What you see in the table are the effective electron mass, minimum direct gap and formation energy of 13 crystals of space group Imm2, calculated with PBE+D3(BJ) using VASP 6.6.1. Unlike the other columns, the mean atomic mass is fixed by the formula alone.

| crystal | electron mass (mₑ) | mean atomic mass (u) | minimum direct gap (eV) | formation energy (eV/atom) |
|---|---|---|---|---|
| Li3AgAuCl5 | 0.57 | 50 | 1.803 | −1.224 |
| Li3AgAuBr5 | 0.40 | 73 | 1.634 | −1.103 |
| Zn2CdSnO4 | 0.56 | 53 | 1.082 | −1.025 |
| TaReMo2S8 | 0.76 | 68 | 1.496 | −1.007 |
| LiS2ClO2 | 2.12 | 23 | 2.143 | 0.146 |
| Cd3Pb5O8 | 0.47 | 94 | 1.418 | −0.977 |
| W2TeS3 | 0.44 | 99 | 0.769 | −0.698 |
| Li2Bi2SO3 | 1.16 | 64 | 1.840 | −1.242 |
| Al3B5N8 | 0.58 | 15 | 1.648 | −0.756 |
| Li3AgAuH5 | 0.41 | 33 | 1.227 | −0.156 |
| Sb2CO5 | 0.56 | 42 | 1.256 | −1.203 |
| Mo2TeS3 | 0.64 | 69 | 0.661 | −0.798 |
| SiSb2O5 | 0.56 | 44 | 1.170 | −1.369 |

Sorting by formation energy tells you little about the mean atomic mass. The two don't follow each other in any obvious way in this set. The formation energy is highest for LiS2ClO2 (0.146 eV/atom) and lowest for SiSb2O5 (−1.369 eV/atom).